Calculated values of elastic constants C11 for crystals that contain germanium

For 11 crystals that contain germanium, the following table gives the elastic constants C11. These values come from calculations with HSE06, carried out in the unnamed plane-wave code. While the other values are calculated, the mean atomic mass simply follows from the chemical formula of each crystal.

| crystal | structure | mean atomic mass (u) | C11 (GPa) |
|---|---|---|---|
| TaGe | rock salt | 126.8 | 407.62 |
| CdRe3Ge2 | P6/mmm | 136.0 | 388.73 |
| WGe2 | I4/mmm | 109.7 | 383.73 |
| Ru3Ge | P6_3/mmc | 94.0 | 330.58 |
| RuGe2 | I4/mcm | 82.1 | 307.73 |
| ZrNiGe | half-Heusler | 74.2 | 270.76 |
| TiPtGe | half-Heusler | 105.2 | 238.64 |
| AlCo2Ge2 | P-3m1 | 58.0 | 232.58 |
| ZrNiGe2 | P4/nmm | 73.8 | 205.94 |
| SrZnCuGe2 | I-4m2 | 72.4 | 136.63 |
| SrCuAgGe2 | I-4m2 | 80.9 | 125.62 |

On the whole, the elastic constant C11 and the mean atomic mass rise together: where the elastic constant C11 is higher, the mean atomic mass is mostly higher too, with some exceptions. Compare AlCo2Ge2 with SrCuAgGe2: AlCo2Ge2 has the higher elastic constant C11, 232.58 GPa against 125.62 GPa, while its mean atomic mass of 58.0 u is lower than the 80.9 u of SrCuAgGe2. Of all the crystals in the table, TaGe has the highest elastic constant C11, at 407.62 GPa, whereas SrCuAgGe2 has the lowest elastic constant C11, at 125.62 GPa.